For 8 crystals of space group R-3, the band gap and volume per atom were calculated with PBEsol using SIESTA 5.4.2, and the results are collected below. The listed mean atomic mass derives from composition alone, not from the calculations.

```
crystal,band gap (eV),volume per atom (Å³),mean atomic mass (u)
Li8PtO6,2.11,8.52,23.11
Li16Nb2N8O,3.41,9.72,15.74
Cd2SiGeO6,1.60,9.92,42.15
AlInF6,4.77,12.07,31.97
Ti3NiS6,0.00,16.13,39.47
Ti3VS6,0.00,16.67,38.69
CoNiSe3,0.00,16.87,70.91
Cr2Se3,0.00,19.70,68.18
```

In most cases, the larger the band gap, the smaller the volume per atom. AlInF6 runs against this trend: its band gap is larger than that of Li8PtO6 (4.77 eV against 2.11 eV), yet its volume per atom is larger (12.07 Å³ against 8.52 Å³).